## A comparison of elastic constant C33, elastic constant C12, density and mean nearest-neighbour distance in crystals of three elements

The table gives calculated values of the elastic constant C33, elastic constant C12, density and mean nearest-neighbour distance for 10 crystals of three elements. The calculations were done in UPET 0.3.1 with PET-OMat-S.

```
crystal,structure,C33 (GPa),C12 (GPa),density (g/cm³),mean nearest-neighbour distance (Å)
Zr4VN5,R-3m,384.05,145,7.0,2.241
Al3CoN,R3m,246.75,138,3.9,1.898
Co2NiCu,P3m1,323.98,133,9.0,2.454
Ti2V3Ge3,P6_3/mcm,260.04,118,6.4,2.507
ZnSiN2,P3m1,352.23,110,4.7,1.794
SrPtSi3,I4mm,170.32,69,6.5,2.606
AlIn2N3,I-4m2,187.52,52,5.9,2.055
Hg2TeSe,P3m1,62.91,30,7.4,2.759
HfPdTe4,P-3m1,20.34,22,7.6,2.804
CsLaCl4,R-3m,28.41,20,3.3,2.970
```

Of the crystals in the table, Zr4VN5 has the highest elastic constant C12, at 145 GPa, and CsLaCl4 has the lowest elastic constant C12, at 20 GPa. On the whole, the elastic constant C12 tends to be higher where the elastic constant C33 is higher.

ZnSiN2 and Al3CoN go against this tendency. ZnSiN2 has the higher elastic constant C33 of the two (352.23 GPa against 246.75 GPa), but its elastic constant C12 (110 GPa) is lower than that of Al3CoN (138 GPa). The 4 crystals that contain nitrogen have a mean elastic constant C12 of 111 GPa, while the others have a mean elastic constant C12 of 65 GPa.